Substitution energy and distance to the site's neighbours of point defects in crystals that contain calcium

The 12 point defects in crystals that contain calcium in the table are listed with their substitution energy and distance to the site's neighbours. These were obtained from calculations with PBEsol in GPAW.

\begin{tabular}{lrrrr}
\hline
crystal & crystal structure & defect & substitution energy (eV) & mean distance to neighbours (Å) \\
\hline
CaGe2 & P6\_3mc & Zn-doped, cell of 24 atoms & 0.502 & 2.414 \\
CaLiP & P-62m & Mg-doped, cell of 27 atoms & 1.247 & 3.000 \\
CaAgP & P-62m & Cd-doped, cell of 27 atoms & 0.841 & 3.030 \\
CaH2 & Pnma & La-doped, cell of 24 atoms & 0.741 & 2.416 \\
Ca2Br3Cl & Pm & Ag-doped, cell of 24 atoms & 6.125 & 2.717 \\
BaSrCa2Sn2 & Pmn2\_1 & Y-doped, cell of 24 atoms & 0.381 & 3.113 \\
Ca4BiAs & I4mm & Ni-doped, cell of 30 atoms & 3.812 & 3.202 \\
Ca2AsCl & P3m1 & Se-doped, cell of 36 atoms & 1.792 & 2.843 \\
Ca3VAs2C & P-6m2 & Ta-doped, cell of 28 atoms & -0.380 & 2.134 \\
CaBe2Ge2 & P4/nmm & In-doped, cell of 30 atoms & 1.085 & 2.510 \\
CaCrF4 & I4/mcm & H-doped, cell of 24 atoms & 4.472 & 1.746 \\
CaF2 & fluorite & S-doped, cell of 24 atoms & 7.441 & 2.554 \\
\hline
\end{tabular}

Between the distance to the site's neighbours and the substitution energy there is no clear relation in this data. For In-doped CaBe2Ge2, the distance to the site's neighbours is 2.510 Å and the substitution energy is 1.085 eV. For S-doped CaF2, these are 2.554 Å and 7.441 eV. The distance to the site's neighbours is nearly the same, the substitution energy clearly is not. The highest substitution energy belongs to S-doped CaF2 (7.441 eV), the lowest substitution energy to Ta-doped Ca3VAs2C (-0.380 eV).